# Data set on crystals of space group Pmm2, with band gaps

LDA calculations in VASP gave the band gaps listed here for 12 crystals of space group Pmm2. Before these calculations, the structures had been relaxed with r2SCAN+D3(BJ). The mean atomic mass needed no calculation beyond the formula.

| crystal | mean atomic mass (u) | band gap (eV) |
|---|---|---|
| AlBN2 | 16.45 | 2.40 |
| AlGa2BN4 | 29.16 | 2.23 |
| AlB3PN3 | 16.55 | 1.46 |
| NbWMo2Se8 | 91.70 | 0.00 |
| NbMo3Se8 | 84.38 | 0.00 |
| AlB3AsN3 | 22.04 | 0.72 |
| Zr3TiSe8 | 79.44 | 0.27 |
| AlB3SbN3 | 27.90 | 0.00 |
| TaW2MoS8 | 75.09 | 0.00 |
| CdSn5O6 | 66.83 | 0.00 |
| AlGa2BP4 | 37.64 | 0.94 |
| AlGa2BAs4 | 59.62 | 0.31 |

Where the mean atomic mass was higher, the band gap was mostly smaller. The comparison of Zr3TiSe8 with AlB3SbN3 ran the other way. With 79.44 u against 27.90 u, Zr3TiSe8 had the higher mean atomic mass, yet its band gap of 0.27 eV was larger than the 0.00 eV of AlB3SbN3.

Measured band gaps are usually larger than those calculated with LDA.